**Comparison of single layers by maximum atomic spin moment and ionisation energy**

Below are 6 single layers with their maximum atomic spin moment and ionisation energy, each calculated in the unnamed plane-wave code using PBE+D3(BJ).

| crystal | max. spin moment of an atom (μB) | ionisation energy (eV) |
|---|---|---|
| MnBi2Te4 | 4.2 | 4.7 |
| TiCrI6 | 3.1 | 4.7 |
| Cr2SiGeTe6 | 3.0 | 4.8 |
| CrI3 | 2.9 | 5.7 |
| CuC2S2N2 | 0.4 | 5.8 |
| CuCl2 | 0.5 | 6.6 |

Crystals with a larger maximum atomic spin moment tend to have a lower ionisation energy. Compare CuCl2 with CuC2S2N2: the maximum atomic spin moment of CuCl2 is larger at 0.5 μB (against 0.4 μB), but its ionisation energy of 6.6 eV is higher than the 5.8 eV of CuC2S2N2.